Below are density of states near the Fermi level and work function of 12 films that contain silicon. They come from rev-vdW-DF2 calculations run in CP2K 2026.2. The crystal structures were relaxed beforehand with PBEsol.

```
crystal          crystal structure                     film  DOS within 0.2 eV of the Fermi level (states/eV per atom)  work function (eV)
BaSi2(11-20)                     –  10 Å, Ba at the surface                                                       0.31                3.27
CoRuSiGe(110)                 P4mm                    8.8 Å                                                       0.89                4.94
TiSi(001)                     Pnma                    5.0 Å                                                       1.22                4.50
TiNbSi4(100)                  Amm2                    7.0 Å                                                       0.52                4.82
Ta2NbSi6(001)                 C222                   19.7 Å                                                       0.56                4.54
WSiGe(110)                    I4mm                    9.2 Å                                                       0.56                4.66
TiNbSi2Ge2(110)               F222                    4.2 Å                                                       0.48                4.72
PtSi(001)                     Pnma                    8.9 Å                                                       0.38                4.90
WSi2(001)                   I4/mmm                   15.7 Å                                                       0.36                4.68
PdSi(100)                     Pnma                    8.3 Å                                                       0.39                5.02
Ti2Si3Ge(001)                 P2/c                    4.3 Å                                                       0.76                4.16
LiAlSi(001)                 P4/nmm                    6.6 Å                                                       0.13                3.47
```

In these data, the density of states near the Fermi level does not follow the work function in any clear way. The work function hardly separates CoRuSiGe(110) (4.94 eV) from PtSi(001) (4.90 eV). The density of states near the Fermi level does, at 0.89 states/eV per atom and 0.38 states/eV per atom. For the density of states near the Fermi level, LiAlSi(001) marks the low end of the table and TiSi(001) the high end.